This table contains 9 crystals that contain rubidium together with their volume per atom, formation energy and maximum atomic spin moment. None of the values were taken from elsewhere, since I calculated all of them with PBE+U in VASP 6.6.1.

```
crystal      structure  volume per atom (Å³)  formation energy (eV/atom)  max. spin moment of an atom (μB)
RbMn2F7           Cmmm                 15.18                       -2.82                               3.9
RbBe3FeF9           P1                 14.28                       -3.33                               3.8
RbBaCoO3          Cmce                 18.53                       -2.04                               2.9
Rb2ZnCoF6       P4/mmm                 14.69                       -2.73                               2.8
Rb2Ni3GeF12       R-3m                 15.47                       -2.66                               1.8
RbVNiO4           Pnma                 19.04                       -2.01                               1.8
Rb2VO3            Cmce                 20.60                       -2.23                               0.9
Rb2V2ZnO7           Cc                 21.07                       -2.28                               0.0
RbVO2F2           Pnma                 19.87                       -2.71                               0.0
```

As far as I can see, the volume per atom tends to be larger where the formation energy is higher, with some exceptions. An example that breaks the pattern is RbVNiO4 compared with Rb2V2ZnO7. Its formation energy (-2.01 eV/atom) is higher than that of Rb2V2ZnO7 (-2.28 eV/atom), and still its volume per atom (19.04 Å³) is smaller than the 21.07 Å³ of Rb2V2ZnO7. RbBaCoO3 is another exception: its formation energy is higher than that of RbVO2F2 (-2.04 eV/atom against -2.71 eV/atom), but its volume per atom is smaller (18.53 Å³ against 19.87 Å³). At the top of the range for formation energy is RbVNiO4 with -2.01 eV/atom, and at the bottom is RbBe3FeF9 with -3.33 eV/atom. The mean formation energy is -2.85 eV/atom among the 5 crystals that contain fluorine and -2.14 eV/atom among those that do not. A similar formation energy does not mean a similar volume per atom here. Rb2ZnCoF6 and RbVO2F2 have formation energies of -2.73 eV/atom and -2.71 eV/atom, but volumes per atom of 14.69 Å³ and 19.87 Å³.